**Table of mean nearest-neighbour distance and formation energy for crystals that contain silicon**

Listed here are the mean nearest-neighbour distance and formation energy of 7 crystals that contain silicon, each value calculated with PBEsol in SIESTA.

```
crystal               mean nearest-neighbour distance (Å)  formation energy (eV/atom)
SiGe4Sn3C2 (Cm)                                    2.2433                        0.48
TaSi2C3 (I-4m2)                                    1.9399                        0.07
SiC (R3m)                                          1.8938                       -0.25
ZnCoRuSi (F-43m)                                   2.4851                       -0.38
ScNbSi2Te8 (Cm)                                    2.7089                       -0.39
Co2NiSi6 (Cmcm)                                    2.3036                       -0.54
Hf3Ti2Si3 (P6_3/mcm)                               2.6599                       -0.91
```

No crystal here has a mean nearest-neighbour distance above that of ScNbSi2Te8 (2.7089 Å) or below that of SiC (1.8938 Å). As a rule, the formation energy falls as the mean nearest-neighbour distance rises in this table, though not in every case. The tendency does not hold for SiGe4Sn3C2 and SiC. The mean nearest-neighbour distance of SiGe4Sn3C2 is larger (2.2433 Å against 1.8938 Å), but its formation energy (0.48 eV/atom) is higher than that of SiC (-0.25 eV/atom).